Computed densities of states near the Fermi level across crystals that contain cobalt

Below are 7 crystals that contain cobalt with their densities of states near the Fermi level, as calculated using FLEUR with LDA (VWN). The crystal structures had been relaxed with r2SCAN before these calculations. No calculation is behind the mean atomic mass. It is fixed by the formula.

```
crystal               DOS within 0.2 eV of the Fermi level (states/eV per atom)  mean atomic mass (u)
TaCo6W (P-6m2)                                                             0.98                 89.80
CdCoO2 (P4/mmm)                                                            1.20                 50.84
AlFeCo2 (Heusler)                                                          0.35                 50.17
Ti3Co3Si2Ge (P-6)                                                          0.78                 49.91
Ti3Co3Si2Ge (P-62m)                                                        0.75                 49.91
CoSi2 (fluorite)                                                           0.34                 38.37
Al2Co (antifluorite)                                                       0.62                 37.63
```

At the top of the density of states near the Fermi level range sits CdCoO2 with 1.20 states/eV per atom. At the bottom is CoSi2 with 0.34 states/eV per atom. Mean atomic mass and density of states near the Fermi level tend to rise together here, with some exceptions. Against the tendency, AlFeCo2 shows a higher mean atomic mass than Ti3Co3Si2Ge (P-6) (50.17 u vs. 49.91 u), while its density of states near the Fermi level is lower (0.35 states/eV per atom vs. 0.78 states/eV per atom). For CdCoO2 and AlFeCo2, mean atomic mass is almost identical at 50.84 u and 50.17 u, whereas density of states near the Fermi level differs clearly, at 1.20 states/eV per atom and 0.35 states/eV per atom.